Computed minimum direct gap, ionisation energy and electron affinity for films that contain iodine

This brief covers 8 films that contain iodine. Their minimum direct gap, ionisation energy and electron affinity, as listed in the table, were calculated with PBE0@PBE in GPAW. Prior to these calculations, all structures were relaxed using PBE.

| crystal | crystal structure | film | minimum direct gap (eV) | ionisation energy (eV) | electron affinity (eV) |
|---|---|---|---|---|---|
| SrI2(001) | Pnma | 8.5 Å | 4.049 | 7.440 | 3.4 |
| KIO4(001) | I4_1/a | 6.5 Å | 5.492 | 9.491 | 4.0 |
| KI(110) | CsCl type | 6.1 Å | 4.757 | 6.195 | 1.4 |
| CsMgICl2(11-20) | – | 7 Å, I at the surface | 5.150 | 7.071 | 1.9 |
| Tl3ICl2(11-20) | P-6m2 | 6.9 Å | 3.955 | 6.367 | 2.4 |
| AgBiAsI(11-20) | P3m1 | 8.5 Å | 1.812 | 5.851 | 4.2 |
| TlI(110) | rock salt | 7.6 Å | 3.471 | 6.096 | 2.8 |
| Cs2SnI6(111) | Fm-3m | 20.9 Å | 1.834 | 6.787 | 5.0 |

As a rule, though not without exception, the crystals with a higher ionisation energy also show a larger minimum direct gap. The tendency does not hold for Cs2SnI6(111) and KI(110). Although Cs2SnI6(111) has a higher ionisation energy (6.787 eV, against 6.195 eV for KI(110)), its minimum direct gap of 1.834 eV is smaller than the 4.757 eV of KI(110). The ionisation energy ranges from 5.851 eV for AgBiAsI(11-20) to 9.491 eV for KIO4(001).